Calculations with PBEsol, carried out in VASP, yielded the band gap, volume per atom and density of states near the Fermi level of the 10 crystals that contain strontium shown in the table. Unlike the other columns, the mean atomic mass is derived directly from the formula rather than calculated.

```
crystal            structure  band gap (eV)  mean atomic mass (u)  volume per atom (Å³)  DOS within 0.2 eV of the Fermi level (states/eV per atom)
SrMn3O4               P4/mmm           0.00                 39.55                 12.95                                                        0.4
Sr2GaPN4                P4mm           0.00                 41.50                 13.16                                                        0.3
BaSrZrNbO6             F-43m           0.00                 50.51                 13.79                                                        0.2
SrZn2CO                 P3m1           0.00                 49.28                 14.30                                                        0.1
SrEuGa8                 C2/m           0.00                 79.74                 20.08                                                        0.4
SrTi2PbS6             P4/mmm           0.00                 58.29                 20.87                                                        0.3
SrHf5                   P2/m           0.00                163.34                 24.04                                                        1.2
SrSnS3      cubic perovskite           0.00                 60.50                 24.66                                                        0.4
SrCdPb2S6              I-42m           0.00                 80.68                 26.37                                                        0.2
SrAlSn                 P-6m2           0.00                 77.77                 28.23                                                        0.4
```

A general tendency is observed for the volume per atom and the mean atomic mass to rise together. An exception is formed by SrAlSn and SrHf5: SrAlSn has the larger volume per atom (28.23 Å³ against 24.04 Å³), yet its mean atomic mass is lower (77.77 u against 163.34 u). A further exception is formed by SrSnS3 and SrEuGa8: SrSnS3 has the larger volume per atom of the two (24.66 Å³ against 20.08 Å³), yet its mean atomic mass is lower than that of SrEuGa8 (60.50 u against 79.74 u). The 3 crystals that contain oxygen have a mean volume per atom of 13.68 Å³, against 22.49 Å³ for the remaining ones. Values of volume per atom extend from 12.95 Å³, calculated for SrMn3O4, up to 28.23 Å³, calculated for SrAlSn.